# Table of effective electron masses for crystals that contain nitrogen

For this report I calculated the effective electron masses of 13 crystals that contain nitrogen with PBEsol, using VASP, and the results are collected in the table. The mean atomic mass follows from the formula of each crystal and was not obtained from the calculations.

| crystal | structure | electron mass (mₑ) | mean atomic mass (u) |
|---|---|---|---|
| LaCN2Cl | P2_1/m | 2.02 | 42.88 |
| Sc3Al2InN6 | P1 | 0.49 | 32.31 |
| Al7GaN8 | Cmmm | 0.38 | 23.17 |
| Y3Al2GaN6 | P3m1 | 0.25 | 39.54 |
| YAl3N4 | C2/m | 0.42 | 28.23 |
| Sc2AlInN4 | P3m1 | 0.25 | 35.97 |
| MgZn3Si2Ge2N8 | P1 | 0.27 | 33.37 |
| YAlGaN3 | P3m1 | 0.20 | 37.94 |
| Sc7GaN8 | P-6m2 | 0.48 | 31.03 |
| Sc2Al2GaInN6 | Cm | 0.30 | 34.37 |
| AlIn2B3N6 | Cm | 0.31 | 31.09 |
| Mg2SiSnN4 | Aem2 | 0.24 | 31.43 |
| ScInN2 | Pmc2_1 | 0.35 | 46.95 |

The effective electron mass and the mean atomic mass do not seem to be related in any clear way here. I found the largest effective electron mass for LaCN2Cl, at 2.02 mₑ, while the smallest belongs to YAlGaN3, at 0.20 mₑ.